Calculated minimum direct gap, Poisson's ratio, bulk modulus and longitudinal speed of sound of crystals of space group I4/mmm

Here we present minimum direct gap, Poisson's ratio, bulk modulus and longitudinal speed of sound for 18 crystals of space group I4/mmm, all calculated with PBEsol in VASP 6.6.1.

```
crystal,minimum direct gap (eV),Poisson's ratio,bulk modulus (GPa),longitudinal speed of sound (km/s)
C,4.516,0.122,418.8,17.117
Ti2N2O,0.939,0.386,179.4,8.465
Mg6CdO7,2.941,0.236,155.3,8.120
Y2GaN3,0.688,0.232,163.7,7.065
Zr2N2O,1.873,0.386,157.1,6.976
Sr2SiO4,4.534,0.248,139.9,6.896
GaIn2N3,0.958,0.252,183.7,6.374
K2SrSb2O7,0.936,0.258,94.3,5.750
K2MgF4,6.741,0.268,51.0,5.535
K2CaH4,3.282,0.214,20.8,5.154
Na6SeS2,2.212,0.242,28.1,4.868
Ba3In2Cl2O5,2.267,0.305,73.8,4.486
Rb2MgF4,6.562,0.286,45.6,4.353
BaLi2Se2,1.546,0.248,41.1,4.013
SrCu2Se2,0.822,0.346,68.7,3.968
Bi2SeO2,1.440,0.325,87.7,3.727
Li2PtH4,2.226,0.304,36.0,3.221
K2PtH4,2.641,0.286,17.4,2.800
```

- In this set, the longitudinal speed of sound spans 2.800 km/s (K2PtH4) to 17.117 km/s (C).
- The longitudinal speed of sound and the bulk modulus broadly rise together: where the longitudinal speed of sound is higher, the bulk modulus is mostly higher.
- For K2CaH4 and Bi2SeO2 the pattern is reversed: K2CaH4 leads in longitudinal speed of sound (5.154 km/s against 3.727 km/s), yet its bulk modulus is lower (20.8 GPa against 87.7 GPa).